This table holds substitution energy and distance to the site's neighbours for 9 silver-doped crystals. The values come from r2SCAN calculations in VASP 6.6.1.

```
crystal   crystal structure                      defect  substitution energy (eV)  mean distance to neighbours (Å)
Cu3AsS4               P-43m  Ag-doped, cell of 32 atoms                     0.637                           2.4806
YMg               CsCl type  Ag-doped, cell of 32 atoms                     0.806                           3.1160
MgCuO2               P2_1/m  Ag-doped, cell of 32 atoms                     1.121                           2.3687
SrMg2Sb2              P-3m1  Ag-doped, cell of 30 atoms                     1.611                           2.8925
PtS                P4_2/mmc  Ag-doped, cell of 32 atoms                     1.296                           2.4453
V3Pd                  Pm-3n  Ag-doped, cell of 32 atoms                     1.754                           2.7036
Li2InNi               F-43m  Ag-doped, cell of 32 atoms                     0.129                           2.6669
AlCuO2             P6_3/mmc  Ag-doped, cell of 32 atoms                     0.625                           2.0197
ZnSnP2                I-42d  Ag-doped, cell of 32 atoms                     1.657                           2.4537
```

Ag-doped V3Pd has the highest substitution energy in the table (1.754 eV), and Ag-doped Li2InNi has the lowest (0.129 eV). The distance to the site's neighbours does not follow the substitution energy in any clear way here.

Only neutral defects are considered, and atoms are exchanged with the pure elements in computing their energies.